For 13 crystals that contain oxygen we calculated the band gaps with PBE, using Quantum ESPRESSO. The results are collected in the table below. The mean atomic mass is not a calculated quantity but follows directly from the chemical formula.

| crystal | structure | band gap (eV) | mean atomic mass (u) |
|---|---|---|---|
| Al2O3 | Pna2_1 | 4.79 | 20.39 |
| LiFeAsO4 | I-4 | 0.00 | 28.81 |
| YGa2InO6 | Cm | 1.99 | 43.92 |
| SrSc2HfO6 | P4/mmm | 1.72 | 45.20 |
| Sr2ZrRuO6 | P4/mcc | 0.00 | 46.35 |
| GeSn3O8 | P-4m2 | 0.69 | 46.40 |
| Sr2ZnWO6 | Fm-3m | 2.96 | 52.05 |
| KNa2AuO2 | Pnnm | 2.01 | 52.34 |
| Ba2ZnMoO6 | Fm-3m | 2.28 | 53.20 |
| Sr2SO | R-3m | 2.49 | 55.82 |
| LaYTa2O8 | P2 | 3.99 | 59.81 |
| ScBi3O6 | P-3m1 | 1.04 | 76.79 |
| TiPbTeO2 | P4/mmm | 0.00 | 82.93 |

For the crystals in the table, the mean atomic mass and the band gap appear to be unrelated.